# A table of volume per atom and density for elemental crystals

We report the volume per atom and density of 14 elemental crystals, calculated at the PBEsol level with the unnamed plane-wave code.

```
crystal,volume per atom (Å³),density (g/cm³)
Os (P6/mmm),14.3,22.12
Ta (Fmmm),18.5,16.28
Ru (I4/mmm),13.4,12.54
Zn (Pm-3n),14.3,7.58
Te (P3_221),32.1,6.60
N (hcp),6.7,3.46
C (Cmmm),5.8,3.46
S (I4/mmm),18.9,2.81
Al (R3m),16.2,2.76
Al (Cmce),20.0,2.24
Ca (R-3m),54.5,1.22
Na (P4/mmm),38.3,1.00
K (Immm),71.1,0.91
K (P6_3/mmc),71.3,0.91
```

The volume per atom is largest for K (P6_3/mmc) (71.3 Å³) and smallest for C (5.8 Å³). The density and the volume per atom broadly move in opposite directions: where the density is higher, the volume per atom is mostly smaller.

The trend does not hold for Ta and N. Although Ta has the higher density (16.28 g/cm³ versus 3.46 g/cm³), its volume per atom of 18.5 Å³ is larger than the 6.7 Å³ of N. What makes Ta denser than N, even with more volume per atom, is the mean atomic mass of its atoms, 180.95 u compared with 14.01 u. Another counterexample comes from Te and Al (R3m). Although Te shows the higher density of the two, at 6.60 g/cm³ against 2.76 g/cm³, its volume per atom is larger, with 32.1 Å³ for Te and 16.2 Å³ for Al (R3m). Density is mean atomic mass over volume per atom, so the heavier atoms of Te (127.60 u against 26.98 u for Al (R3m)) make it the denser crystal despite its larger volume per atom.